# Titanium-doped crystals: maximum gap near the Fermi level and maximum atomic spin moment

The maximum gap near the Fermi level and maximum atomic spin moment of 6 titanium-doped crystals fill the table below. None of these numbers is measured. The unnamed code computes them all with r2SCAN. All calculations start from crystal structures that PBEsol has already relaxed.

| crystal | crystal structure | defect | max. gap near the Fermi level (eV) | max. spin moment of an atom (μB) |
|---|---|---|---|---|
| KInTe2 | I4/mcm | Ti-doped, cell of 32 atoms | 0.84 | 0.8 |
| InCuSe2 | I-42d | Ti-doped, cell of 32 atoms | 0.21 | 0.8 |
| GaIn3P4 | Amm2 | Ti-doped, cell of 32 atoms | 0.75 | 0.7 |
| AlGaO3 | Cm | Ti-doped, cell of 30 atoms | 3.56 | 0.6 |
| ScAl2Ga3As6 | P31m | Ti-doped, cell of 36 atoms | 1.14 | 0.6 |
| Ba2LaNbO6 | C2/m | Ti-doped, cell of 40 atoms | 2.76 | 0.5 |

Crystals with a larger maximum gap near the Fermi level mostly have a smaller maximum atomic spin moment. With a maximum gap near the Fermi level of 0.84 eV, Ti-doped KInTe2 outranks Ti-doped GaIn3P4 at 0.75 eV. Its maximum atomic spin moment, however, comes out larger: 0.8 μB for Ti-doped KInTe2 against 0.7 μB for Ti-doped GaIn3P4. Among the crystals, 3 contain indium. Their mean maximum atomic spin moment is 0.8 μB, against 0.6 μB for all the others.